For this entry we calculated the formation energy and minimum optical phonon frequency of 9 crystals that contain nitrogen, using PET-OMat-S as implemented in UPET 0.3.1.

| crystal | structure | formation energy (eV/atom) | min. optical phonon at Γ (cm⁻¹) |
|---|---|---|---|
| Li2CN2 | I4/mmm | -0.77 | 285.35 |
| InB3N4 | P-43m | -0.22 | 245.65 |
| TiVCN | P3m1 | -0.78 | 240.14 |
| Li2SiN2 | I4/mmm | -0.43 | 228.46 |
| ScAl3Ga2N6 | Cm | -1.14 | 142.58 |
| ZrHfN | Pm | -1.30 | 69.87 |
| Zr2NbMo3N6 | P3m1 | -0.84 | 66.71 |
| Zr4AlN3 | P6_3/mmc | -1.48 | 46.65 |
| Sc3Ga2N5 | C2/m | -1.15 | -52.21 |

The highest formation energy belongs to InB3N4, with -0.22 eV/atom, and the lowest formation energy to Zr4AlN3, with -1.48 eV/atom. Where the minimum optical phonon frequency is higher, the formation energy is usually higher too. An exception to watch for is Li2CN2. Its minimum optical phonon frequency of 285.35 cm⁻¹ is above the 245.65 cm⁻¹ of InB3N4, and still its formation energy (-0.77 eV/atom) is lower than that of InB3N4 (-0.22 eV/atom). The 3 crystals that contain zirconium have a mean formation energy of -1.21 eV/atom. The others average -0.75 eV/atom.

The table lists imaginary phonon frequencies as negative values. Where one occurs, the structure cannot be taken as stable in the form given. Calculations of this kind do not tell us whether all of these crystals can be made, and some of them exist only on paper.